### Table of distance to the site's neighbours and density of states near the Fermi level for point defects in crystals that contain indium

Calculations with HSE06 in the unnamed plane-wave code give the distance to the site's neighbours and density of states near the Fermi level of the 12 point defects in crystals that contain indium listed below.

```
crystal	crystal structure	defect	mean distance to neighbours (Å)	DOS within 0.4 eV of the Fermi level (states/eV per atom)
Sc9ZrIn2	P4/mmm	Hf-doped, cell of 24 atoms	3.21	0.960
InPt7	Fm-3m	Ga-doped, cell of 64 atoms	2.76	0.918
InAs	rock salt	P-doped, cell of 32 atoms	2.77	0.481
InRh	CsCl type	Pb-doped, cell of 32 atoms	2.77	0.453
InTe	rock salt	Al-doped, cell of 32 atoms	2.91	0.393
Sc3InN	Pm-3m	Cd-doped, cell of 35 atoms	3.14	0.370
Ti2InN	P6_3/mmc	Ga-doped, cell of 32 atoms	2.97	0.347
La4InTe3	I4/mmm	Pb-doped, cell of 32 atoms	3.25	0.346
Zr2InN	P6_3/mmc	12.5% P	2.43	0.335
In2Pt	antifluorite	Sn-doped, cell of 24 atoms	2.98	0.320
InP	rock salt	Cl-doped, cell of 32 atoms	2.89	0.294
In3Pd2	P-3m1	5.56% Pb	2.81	0.239
```

Pb-doped La4InTe3 has the largest distance to the site's neighbours in the table, 3.25 Å, and Zr2InN with 12.5% P has the smallest, at 2.43 Å. In this table, the density of states near the Fermi level and the distance to the site's neighbours show no clear relation.